# Calculated values of volume per atom, minimum optical phonon frequency, band gap and maximum zone-centre phonon frequency without LO shift for crystals that contain tantalum

The table below lists the volume per atom, minimum optical phonon frequency, band gap and maximum zone-centre phonon frequency without LO shift of 7 crystals that contain tantalum, as they were calculated with r2SCAN in the unnamed code.

```
crystal,volume per atom (Å³),min. optical phonon at Γ (cm⁻¹),band gap (eV),"max. phonon at Γ, no LO shift (cm⁻¹)"
LiTaO3 (R3c),10.5,144.8,4.4,917.5
TaSiC2 (P-4m2),12.3,200.1,0.0,727.6
K2TaNbO6 (P4/mmm),12.7,-193.1,2.0,826.7
K2TaNbO6 (Fm-3m),12.7,-139.1,2.2,910.8
K2TaNbO6 (Cm),12.8,83.7,2.6,836.1
Ta2O5 (Cmmm),13.8,-34.1,2.7,859.4
Ta2O5 (Pbam),17.2,45.9,3.6,1022.2
```

In most cases, a crystal with a larger band gap than another also had a higher maximum zone-centre phonon frequency without LO shift. One exception was LiTaO3: its band gap was larger than that of Ta2O5 (Pbam) (4.4 eV against 3.6 eV), yet its maximum zone-centre phonon frequency without LO shift, 917.5 cm⁻¹, was lower than the 1022.2 cm⁻¹ of Ta2O5 (Pbam). Of all the crystals listed, LiTaO3 had the largest band gap and TaSiC2 the smallest. Following common practice, imaginary phonon frequencies were entered in the table as negative values. A structure with one or more of them was regarded as unstable in that form. Calculations of this kind did not show whether all of these crystals could be made, and some of them existed only on paper.